### Crystals of space group Pm: mean nearest-neighbour distance, bulk modulus and shear modulus

Listed here are 12 crystals of space group Pm together with their mean nearest-neighbour distance, bulk modulus and shear modulus. The values come from EAM calculations run in LAMMPS 22 Jul 2025. Unlike the other columns, the mean atomic mass is taken from the formula, not calculated.

```
crystal,mean nearest-neighbour distance (Å),bulk modulus (GPa),shear modulus (GPa),mean atomic mass (u)
Al2Ni2Cu3Ag3,2.625,112.6,29,68.56
Fe7Ni3Pt4,2.509,170.8,43,96.24
Fe3Co3Ni3Pd2Pt,2.522,158.3,51,77.36
Fe2Ni5Pd4Pt,2.556,160.7,48,85.49
Cu3AgPt2,2.619,142.8,43,114.78
Co10NiPt5,2.513,215.2,58,101.46
CoNi5Cu2,2.489,162.6,78,59.94
FeCo2Pd5,2.605,194.3,57,88.23
AlCuAg4,2.790,110.5,36,87.00
Fe6Co2Ni3Pt,2.496,149.7,43,68.67
TaW4Mo3,2.629,261.7,116,150.52
Fe2Ni4PdPt,2.508,164.3,54,81.00
```

Among these crystals, TaW4Mo3 has the highest bulk modulus (261.7 GPa) and AlCuAg4 the lowest (110.5 GPa). As a rule, the shear modulus is higher where the bulk modulus is higher, though the trend is not strict.

For Fe7Ni3Pt4 and Fe3Co3Ni3Pd2Pt, the relation is reversed. The bulk modulus of Fe7Ni3Pt4 is higher (170.8 GPa against 158.3 GPa), but its shear modulus is lower (43 GPa against 51 GPa). On average, the bulk modulus is 122.0 GPa for the 3 crystals that contain silver, and 182.0 GPa for the rest.